**Crystals that contain niobium: calculated transverse speed of sound and longitudinal speed of sound**

The table below lists the transverse speed of sound and longitudinal speed of sound of 14 crystals that contain niobium, all calculated with PET-OMat-S in UPET.

| crystal | structure | transverse speed of sound (km/s) | longitudinal speed of sound (km/s) |
|---|---|---|---|
| Nb3W | P4/mmm | 1.4 | 4.5 |
| ZrNbCu2 | Amm2 | 1.4 | 4.3 |
| NbW | CsCl type | 2.0 | 4.7 |
| Ta3NbGe4Bi2Sb2 | I4mm | 2.5 | 4.4 |
| TaNb4Ru5 | P2/m | 2.7 | 5.5 |
| HfTaNb2N4 | P2/m | 2.8 | 6.0 |
| TiNbCo2 | P4/mmm | 2.8 | 5.8 |
| ZrTaNbN3 | P3m1 | 2.9 | 6.3 |
| Nb2V3WC3 | R3 | 3.4 | 6.5 |
| TaNb3As2N2 | Pmm2 | 3.6 | 6.4 |
| TiNbN | P3m1 | 3.6 | 7.0 |
| TaNbV2CN3 | P4mm | 3.6 | 7.0 |
| Nb4AsP3 | Pmm2 | 3.9 | 6.8 |
| Nb6C5N | P-31m | 4.2 | 7.7 |

- Averaging the transverse speed of sound over the 3 crystals that contain carbon gives 3.7 km/s, compared with 2.7 km/s for the rest.
- Broadly speaking, the crystals with a higher transverse speed of sound are also those with a higher longitudinal speed of sound, though the link is a tendency rather than a rule.
- A case that runs against it is Nb4AsP3, whose transverse speed of sound of 3.9 km/s exceeds the 3.6 km/s of TiNbN, while its longitudinal speed of sound of 6.8 km/s is lower than the value for TiNbN, 7.0 km/s.